For 20 films with (001) faces, the table shows mean nearest-neighbour distance and surface energy. These are results of SevenNet-0 calculations run in SevenNet.

| crystal | crystal structure | film | mean nearest-neighbour distance (Å) | surface energy (J/m²) |
|---|---|---|---|---|
| GeO2(001) | P4_12_12 | 9.1 Å | 1.7324 | 1.35 |
| AlGaO3(001) | C2/m | 5.6 Å | 1.7896 | 0.74 |
| YCrO4(001) | I4_1/a | 8.4 Å | 1.8204 | 0.47 |
| ZnWO4(001) | P2/c | 7.5 Å | 1.9002 | 1.00 |
| IrO2(001) | Pa-3 | 7.3 Å | 1.9520 | 1.04 |
| TaNO(001) | P2_1/c | 10.3 Å | 1.9662 | 1.49 |
| ZnF2(001) | rutile | 7.9 Å | 1.9688 | 0.67 |
| Ti2C(001) | Fd-3m | 8.6 Å | 2.0859 | 1.83 |
| In2O3(001) | C2/m | 6.6 Å | 2.1773 | 0.66 |
| Cd4HgO5(001) | I4/m | 9.4 Å | 2.3149 | 0.47 |
| MnSi(001) | P2_13 | 9.0 Å | 2.3217 | 1.80 |
| FeGe(001) | P2_13 | 6.9 Å | 2.3996 | 1.25 |
| Re2SiGe(001) | P2_1 | 9.7 Å | 2.4177 | 1.52 |
| Co(001) | fcc | 8.7 Å | 2.4827 | 2.13 |
| TiSi2(001) | Fddd | 10.7 Å | 2.5371 | 1.24 |
| SnS2(001) | Fd-3m | 7.9 Å | 2.5390 | 0.26 |
| SnP(001) | rock salt | 5.6 Å | 2.5945 | 0.20 |
| NiBi2(001) | C2/m | 16.4 Å | 2.6837 | 0.19 |
| TiAl2(001) | Cmcm | 9.4 Å | 2.7030 | 1.43 |
| LaTe(001) | rock salt | 6.4 Å | 3.2124 | 0.21 |

There is no clear relation between the mean nearest-neighbour distance and the surface energy in this table.